**Substitution energy and gap between filled and empty levels across a set of silver-doped crystals that contain oxygen**

VASP was used with r2SCAN to calculate substitution energy and gap between filled and empty levels. The calculations cover 13 silver-doped crystals that contain oxygen. The table below gives the results.

| crystal | crystal structure | defect | substitution energy (eV) | gap between filled and empty levels (eV) |
|---|---|---|---|---|
| Na2Ta4O11 | R-3c | Ag-doped, cell of 34 atoms | 3.4 | 3.336 |
| LaAlO3 | R-3c | Ag-doped, cell of 40 atoms | 10.3 | 1.056 |
| HfPbO3 | R3c | Ag-doped, cell of 30 atoms | 3.3 | 0.286 |
| Na2SO4 | Fddd | Ag-doped, cell of 28 atoms | 3.5 | 4.141 |
| AlCuO2 | P6_3/mmc | Ag-doped, cell of 32 atoms | 0.6 | 2.092 |
| TiSnO3 | P4mm | Ag-doped, cell of 30 atoms | 1.9 | 0.000 |
| Mg2GeO4 | spinel | Ag-doped, cell of 56 atoms | 7.2 | 0.000 |
| MgTa2O6 | P4_2/mnm | Ag-doped, cell of 36 atoms | 7.0 | 0.000 |
| BaTiO3 | Amm2 | Ag-doped, cell of 40 atoms | 11.3 | 0.000 |
| YCuO2 | R-3m | Ag-doped, cell of 28 atoms | 0.5 | 2.940 |
| CaSO4 | Cmcm | Ag-doped, cell of 48 atoms | 8.8 | 0.514 |
| Cd3Cu2Sn3O8 | C2 | Ag-doped, cell of 32 atoms | 1.0 | 0.000 |
| MgCuO2 | P2_1/m | Ag-doped, cell of 32 atoms | 1.1 | 0.000 |

The gap between filled and empty levels does not follow the substitution energy in any clear way here. Averaged over the 3 crystals that contain magnesium, the gap between filled and empty levels is 0.000 eV. Averaged over the others, it is 1.436 eV. The defects are neutral. Their energies refer to atoms exchanged with the pure elements.